# Table of lattice parameter a, band gap, net spin moment per atom and density for crystals of space group R3

Below are the lattice parameter a, band gap, net spin moment per atom and density of 10 crystals of space group R3. All values come from rVV10 calculations run in the unnamed plane-wave code.

| crystal | a (Å) | band gap (eV) | net moment per atom (μB) | density (g/cm³) |
|---|---|---|---|---|
| TiGaCl6 | 6.209 | 0.291 | 0.125 | 2.9 |
| NiIClO8 | 4.979 | 0.970 | 0.182 | 3.7 |
| MnCl3 | 6.115 | 0.293 | 0.250 | 3.0 |
| TiFeI6 | 6.996 | 0.176 | 0.500 | 5.2 |
| TiCrI6 | 6.997 | 0.000 | 0.500 | 5.1 |
| TiFeCl6 | 6.107 | 0.195 | 0.500 | 2.8 |
| Cr2SiGeSe6 | 6.384 | 0.708 | 0.600 | 4.9 |
| Cr2SiGeS6 | 6.050 | 0.631 | 0.600 | 3.4 |
| Cr2SiGeTe6 | 6.939 | 0.361 | 0.600 | 5.6 |
| Mn2SbPSe6 | 6.559 | 0.000 | 0.800 | 5.0 |

The lattice parameter a and the density mostly move together here. A crystal with a larger lattice parameter a usually also has a higher density. One exception is TiGaCl6 compared with NiIClO8: TiGaCl6 has the larger lattice parameter a of the two (6.209 Å against 4.979 Å), yet its density is lower (2.9 g/cm³ against 3.7 g/cm³).

We can follow one group of the periodic table in the series Cr2SiGeS6 6.050 Å, Cr2SiGeSe6 6.384 Å, Cr2SiGeTe6 6.939 Å. With each step down, the lattice parameter a rises. Looking at the lattice parameter a, TiCrI6 comes out on top with 6.997 Å, and NiIClO8 comes last with 4.979 Å.